Listed are 12 point defects in crystals that contain gold. For each, change in volume per atom and density of states near the Fermi level were calculated with r2SCAN, using VASP 6.6.1.

| crystal | crystal structure | defect | change in volume (%) | DOS within 0.4 eV of the Fermi level (states/eV per atom) |
|---|---|---|---|---|
| AgAu3 | Cu3Au type | Pb-doped, cell of 32 atoms | 1.841 | 0.30 |
| CuAu2Sn3 | P-31m | 25% Ga | 1.256 | 0.38 |
| Cu2AuSn | Amm2 | 25% Li | 0.143 | 0.26 |
| Au5Sn | R32 | Ta-doped, cell of 24 atoms | 0.133 | 0.34 |
| InAuO2 | R-3m | 25% N | −0.028 | 0.46 |
| Zr3Au | Pm-3n | Pd-doped, cell of 32 atoms | −0.171 | 0.97 |
| Ag3Au | Cu3Au type | Zn-doped, cell of 32 atoms | −0.474 | 0.26 |
| InAu2Bi | P-6m2 | 12.5% Ag | −0.688 | 0.30 |
| Ti3Au | Pm-3n | Cu-doped, cell of 32 atoms | −0.715 | 1.02 |
| AuPt3 | Cmmm | Zn-doped, cell of 32 atoms | −0.782 | 1.02 |
| Cu5AuSn2 | Amm2 | 25% As | −1.768 | 0.27 |
| Cu3Au | Cu3Au type | Ni-doped, cell of 32 atoms | −1.834 | 0.28 |

The values of density of states near the Fermi level give no clear indication of change in volume per atom here. Change in volume per atom: maximum 1.841 % for Pb-doped AgAu3, minimum −1.834 % for Ni-doped Cu3Au.